## Worked example: density and mean nearest-neighbour distance of crystals that contain germanium

The following table contains calculated values of density and mean nearest-neighbour distance for 9 crystals that contain germanium. The calculations were carried out in VASP 6.6.1 with rSCAN. No calculation is needed for the mean atomic mass, since it follows from the formula of each crystal.

```
crystal   structure  density (g/cm³)  mean atomic mass (u)  mean nearest-neighbour distance (Å)
Ge2SeS       P4/mmm              5.1                 64.07                                 2.76
GeSn           Pmma              5.5                 95.67                                 2.60
V2GeC      P6_3/mmc              6.6                 46.63                                 2.18
TiGeO4         Cmmm              5.1                 30.75                                 1.91
Ge3Sn         P-4m2              5.4                 84.15                                 2.53
Ge5SnPb4        I-4              6.9                131.07                                 2.71
MoGe2        P6_222              8.9                 80.40                                 2.65
MgGeSeC        Pmm2              4.3                 46.98                                 2.15
HfGeO4        I-4m2              7.2                 52.52                                 1.92
```

It can be seen that mean nearest-neighbour distance and mean atomic mass mostly rise together: the crystals with a larger mean nearest-neighbour distance usually have a higher mean atomic mass. An exception to this tendency is formed by Ge2SeS and GeSn. The mean nearest-neighbour distance of Ge2SeS is larger (2.76 Å against 2.60 Å), yet its mean atomic mass (64.07 u) is lower than that of GeSn (95.67 u). A further exception is found for V2GeC and HfGeO4. The larger mean nearest-neighbour distance is held by V2GeC (2.18 Å against 1.92 Å), yet its mean atomic mass is lower: 46.63 u compared with 52.52 u for HfGeO4.